Quantum ESPRESSO 7.5 calculations with PBEsol gave the gap between filled and empty levels and defect formation energy of the 8 point defects in crystals that contain sulfur in the table.

```
crystal,crystal structure,defect,gap between filled and empty levels (eV),defect formation energy (eV)
ZnS,zinc blende,"S-on-Zn antisite, cell of 32 atoms",1.47,5.46
Cd2SeS,R3m,"Cd vacancy (next to 3 S and 1 Se), cell of 27 atoms",0.00,3.64
Al2S3,R-3c,"Al interstitial, cell of 31 atoms",0.00,3.03
Pb2SeS,R-3m,"Pb-on-Se antisite, cell of 28 atoms",0.00,2.91
Cd4Te2SeS,Pmm2,"Te vacancy, cell of 31 atoms",0.94,2.15
ZnHgSeS,R3m,"Hg-on-S antisite, cell of 28 atoms",0.32,2.08
Hg6Te5S,P3m1,"Te-on-Hg antisite (site 3 of 6), cell of 36 atoms",0.06,1.71
Pb5SeS4,R-3m,"Cu interstitial, cell of 31 atoms",0.00,1.27
```

No consistent trend links gap between filled and empty levels and defect formation energy in these data.